## The volume per atom, shear modulus and lattice parameter c of crystals of the CdI2 type

We computed the volume per atom, shear modulus and lattice parameter c of 6 crystals of the CdI2 type at the LDA level in VASP 6.6.1, and the table gathers the values. Unlike the calculated values, the mean atomic mass comes from the formula rather than from the calculations.

```
crystal  mean atomic mass (u)  volume per atom (Å³)  shear modulus (GPa)  c (Å)
Al2Cd                    55.5                  17.7                 15.3  7.310
BeCl2                    26.6                  16.5                 17.6  5.596
HfSe2                   112.1                  23.3                 27.9  5.994
TiMo2                    79.9                  15.0                 75.2  2.752
MnNi2                    57.4                  10.0                122.2  5.951
MnFe2                    55.5                   9.8                178.4  5.877
```

On the whole, the shear modulus falls as the volume per atom rises. One departure concerns HfSe2 and Al2Cd. With 23.3 Å³, HfSe2 has a larger volume per atom than Al2Cd with 17.7 Å³, but its shear modulus is higher: 27.9 GPa compared with 15.3 GPa. MnFe2 has the highest shear modulus in the table, at 178.4 GPa, and Al2Cd has the lowest shear modulus, at 15.3 GPa.